For 6 crystals that contain lead, the transverse speed of sound and density of states at the Fermi level were calculated with PBEsol using VASP 6.6.1, and the results are given below.

```
crystal,structure,transverse speed of sound (km/s),DOS at the Fermi level (states/eV per atom)
FePbO2,P4/mmm,2.48,1.126
WPb2,P6_222,1.58,0.696
RuPbO3,cubic perovskite,2.64,0.585
BaPb,Cmcm,1.40,0.404
Pt3Pb,Cu3Au type,1.63,0.306
Ge2SnPb,P-4m2,1.89,0.110
```

In this table, the density of states at the Fermi level does not follow the transverse speed of sound in any clear way. Among the listed crystals, the density of states at the Fermi level of FePbO2 is highest and that of Ge2SnPb is lowest, with 1.126 states/eV per atom and 0.110 states/eV per atom respectively.